## Crystals of space group Pm, volume per atom and Debye temperature from calculation

The table lists the volume per atom and Debye temperature of 15 crystals of space group Pm, calculated with MACE-MPA-0 in MACE.

| crystal | volume per atom (Å³) | elastic Debye temperature (K) |
|---|---|---|
| Fe3CoB4 | 7.76 | 780.37 |
| Mg3Zn4CdTe8 | 32.55 | 193.06 |
| Mn2Cu4SiGeS8 | 19.08 | 316.73 |
| Hf3Ge3N8 | 14.35 | 316.77 |
| Mg2ZnCdS2O2 | 17.73 | 342.44 |
| AlGaIn4Sb6 | 33.90 | 197.62 |
| Ga5In3N8 | 13.15 | 471.07 |
| MgCdCu2O4 | 12.99 | 294.49 |
| IrRu2MoO8 | 11.29 | 460.82 |
| NaLiSc2Hf4O12 | 11.91 | 512.43 |
| Al2Cd3HgPd2 | 19.53 | 183.60 |
| FeCo2NiB4 | 7.80 | 683.81 |
| TiFe3B4 | 8.44 | 758.58 |
| HfTiMoN3 | 10.66 | 495.16 |
| ZrTiNb2O8 | 11.08 | 476.44 |

In most cases the Debye temperature is lower where the volume per atom is larger. Compared with MgCdCu2O4, Mg2ZnCdS2O2 has a larger volume per atom (17.73 Å³ against 12.99 Å³), while its Debye temperature is higher (342.44 K against 294.49 K). AlGaIn4Sb6 has the largest volume per atom in the table (33.90 Å³), and Fe3CoB4 has the smallest volume per atom (7.76 Å³). Mean volume per atom: 8.00 Å³ for the 3 crystals that contain iron, 17.35 Å³ for the rest.